For 9 crystals of four elements, the shear modulus and density were calculated with PET-OMat-S. The program used was UPET. The table below shows the results.

```
crystal,structure,shear modulus (GPa),density (g/cm³)
TaNbGa2N4,P-6m2,168.8,9.4
HfTi3CN3,Amm2,160.7,7.5
Al2GaBN4,Aem2,146.5,4.1
Zr3HfCN3,R3m,142.0,8.6
Al2Ga7InAs10,Pm,36.3,4.8
CuAuPd4Sn2,Amm2,22.8,11.5
LaZn2GaAs,P4/nmm,22.1,6.7
Al4Ni2Ru2Mo,P3m1,16.7,6.1
InAu2BiSb2,R3m,4.3,9.8
```

The shear modulus does not follow the density in any clear way for these crystals.